### Record of density and volume per atom for crystals that contain aluminium

Runs in the unnamed code with PBE gave the density and volume per atom of the 13 crystals that contain aluminium listed in the table. Unlike the other columns, the mean atomic mass followed directly from the formula.

\begin{tabular}{lrrr}
\hline
crystal & density (g/cm³) & mean atomic mass (u) & volume per atom (Å³) \\
\hline
Al5GaAs6 (P-4m2) & 3.85 & 55 & 23.53 \\
K2AlRu4 (P6/mmm) & 5.78 & 73 & 20.91 \\
Al2GaP2 (P4mm) & 3.08 & 37 & 20.00 \\
Al5Ru (P-6m2) & 4.12 & 39 & 15.85 \\
AlRu (rock salt) & 6.87 & 64 & 15.48 \\
Al2Pt (P-62m) & 8.97 & 83 & 15.37 \\
NaAl2O3 (I4/mmm) & 2.97 & 21 & 11.64 \\
Ga3AlN4 (Cm) & 5.28 & 37 & 11.48 \\
TaAl2N3 (P6/mmm) & 7.74 & 46 & 9.90 \\
AlC2 (I4/mcm) & 2.86 & 17 & 9.88 \\
ScAl3N4 (I4/mmm) & 4.04 & 23 & 9.34 \\
Al2O3 (R-3) & 3.68 & 20 & 9.21 \\
Al2O3 (R32) & 3.68 & 20 & 9.20 \\
\hline
\end{tabular}

Al5GaAs6 came out with the largest volume per atom (23.53 Å³), while Al2O3 (R32) had the smallest volume per atom (9.20 Å³). The table showed a tendency for the volume per atom to be larger in crystals whose mean atomic mass was higher.

Al2Pt and Al5GaAs6 were one exception. Although Al2Pt had the higher mean atomic mass (83 u, against 55 u for Al5GaAs6), its volume per atom of 15.37 Å³ was smaller than the 23.53 Å³ of Al5GaAs6. Another exception was found for TaAl2N3 and Al2GaP2. TaAl2N3 showed a higher mean atomic mass than Al2GaP2, 46 u against 37 u, while its volume per atom was smaller, 9.90 Å³ against 20.00 Å³. For the 3 crystals that contain gallium, the mean volume per atom came to 18.34 Å³. For the remaining crystals it came to 12.68 Å³.